The table covers 11 crystals that contain tin. Their volume per atom and density were not measured but calculated, using r2SCAN as implemented in VASP. The mean atomic mass was worked out from the formula and was not part of the computed results.

```
crystal	mean atomic mass (u)	volume per atom (Å³)	density (g/cm³)
In4Au3Sn (P4mm)	146.1	22.579	10.75
In5Ag4AuSn2 (Cm)	120.0	22.399	8.90
Sn4Te3Se (P4/mmm)	117.1	30.959	6.28
GeSn2Te2Se (P-3m1)	107.4	28.566	6.24
Nb6GaSn (Pm-3)	93.2	17.901	8.65
Sn2PbC3 (P3m1)	80.1	16.884	7.88
Si2Ge3Sn2C (R3m)	65.4	22.054	4.93
SnClF (P4/nmm)	57.7	19.657	4.88
MgSiGeSnN4 (Cm)	37.5	12.643	4.92
Si9Sn (R3m)	37.1	21.403	2.88
TiSi2SnO8 (Pm)	29.2	9.485	5.12
```

Where the volume per atom was larger, the mean atomic mass was mostly higher too. Not every pair followed it. Si9Sn had a larger volume per atom than Sn2PbC3 (21.403 Å³ against 16.884 Å³), but a mean atomic mass of 37.1 u, which was lower than the 80.1 u of Sn2PbC3. The 4 crystals that contain silicon had a mean volume per atom of 16.396 Å³, the others one of 22.706 Å³. Of all entries, Sn4Te3Se had the largest volume per atom, at 30.959 Å³, and TiSi2SnO8 the smallest, at 9.485 Å³.